The table below holds 9 crystals of space group P-43m. Its columns give the lattice parameter a and minimum optical phonon frequency. The values come from calculations with HSE06 in the unnamed plane-wave code.

```
crystal,a (Å),min. optical phonon at Γ (cm⁻¹)
In7Au4Sn,6.5907,54.3
In7Au4Pd,6.5118,13.3
In7CuAu4,6.4964,38.8
Mg3HgTe4,6.4875,35.6
Ti4PdPt3Ge4,5.9225,110.8
CuBC4N4,5.4367,90.0
Cu3AsS4,5.2821,67.2
GaIn3N4,4.8603,125.9
AlIn3N4,4.8222,127.2
```

Crystals with a higher minimum optical phonon frequency mostly have a smaller lattice parameter a. This is a tendency, not a strict rule. One exception is In7Au4Sn against Mg3HgTe4. In7Au4Sn has the higher minimum optical phonon frequency (54.3 cm⁻¹ against 35.6 cm⁻¹). Yet its lattice parameter a is larger: 6.5907 Å against 6.4875 Å.